Calculated energies of the first bright exciton of crystals that contain boron

The following table gathers calculated energies of the first bright exciton for 8 crystals that contain boron. The calculations were performed in VASP at the HSE06+BSE level. The geometries used here are those obtained from an earlier relaxation with r2SCAN+rVV10. The mean atomic mass requires no calculation, being determined by the composition.

```
crystal           first bright exciton (eV)  mean atomic mass (u)
GaB2N3 (Amm2)                           4.1                    22
BS (R-3m)                               3.8                    21
BN (P-6m2)                              5.1                    12
BN (Fmm2)                               5.1                    12
BN (R3m)                                5.2                    12
BN (P6_3/mmc)                           5.2                    12
BN (zinc blende)                       10.0                    12
BN (wurtzite)                           9.4                    12
```

Of the crystals in the table, BN (zinc blende) has the highest energy of the first bright exciton, at 10.0 eV, and BS the lowest, at 3.8 eV. Taken as a whole, the table shows the energy of the first bright exciton decreasing as the mean atomic mass increases, albeit not in every case. Compare GaB2N3 with BS. With 22 u against 21 u, GaB2N3 has a higher mean atomic mass, yet its energy of the first bright exciton of 4.1 eV is higher than the 3.8 eV of BS.